The table lists minimum direct gap, mean nearest-neighbour distance and formation energy for 16 crystals of space group R3m. All values were calculated at the HSE06 level with VASP 6.6.1.

\begin{tabular}{lrrr}
\hline
crystal & minimum direct gap (eV) & mean nearest-neighbour distance (Å) & formation energy (eV/atom) \\
\hline
YInS2 & 2.637 & 2.833 & -1.541 \\
MgCdTe2 & 2.158 & 2.809 & -0.809 \\
InCdSbSe & 0.409 & 2.710 & -0.459 \\
AgBiSe2 & 2.128 & 2.698 & -0.221 \\
MgHg3Se2S2 & 0.469 & 2.579 & -0.560 \\
GaHgSbSe & 0.250 & 2.564 & -0.325 \\
AlHgSbSe & 0.534 & 2.547 & -0.387 \\
InCdPS & 1.604 & 2.537 & -0.525 \\
Zn3Hg2Se4S & 0.929 & 2.471 & -0.617 \\
ZnAlPSe & 3.085 & 2.380 & -0.782 \\
CuSiBiS & 1.143 & 2.320 & -0.134 \\
CuSiAsS & 1.313 & 2.219 & -0.381 \\
YAsO3 & 5.751 & 1.873 & -2.552 \\
ScBN2 & 3.966 & 1.700 & -0.719 \\
GaBN2 & 4.860 & 1.646 & -0.527 \\
CsNO3 & 5.274 & 1.634 & -1.012 \\
\hline
\end{tabular}

The data show a general tendency for formation energy to fall as minimum direct gap rises. One exception: minimum direct gap is 2.128 eV for AgBiSe2 and 0.469 eV for MgHg3Se2S2, while formation energy is -0.221 eV/atom for AgBiSe2 and -0.560 eV/atom for MgHg3Se2S2, so the formation energy of AgBiSe2 is higher despite its larger minimum direct gap. The tendency also fails for CuSiBiS relative to InCdSbSe. With minimum direct gap values of 1.143 eV and 0.409 eV, CuSiBiS has the larger minimum direct gap, whereas its formation energy of -0.134 eV/atom is higher than the value of -0.459 eV/atom for InCdSbSe. The largest value of minimum direct gap belongs to YAsO3 (5.751 eV), the smallest to GaHgSbSe (0.250 eV). For the 3 entries that contain nitrogen, the mean minimum direct gap is 4.700 eV. It is 1.724 eV for all other entries.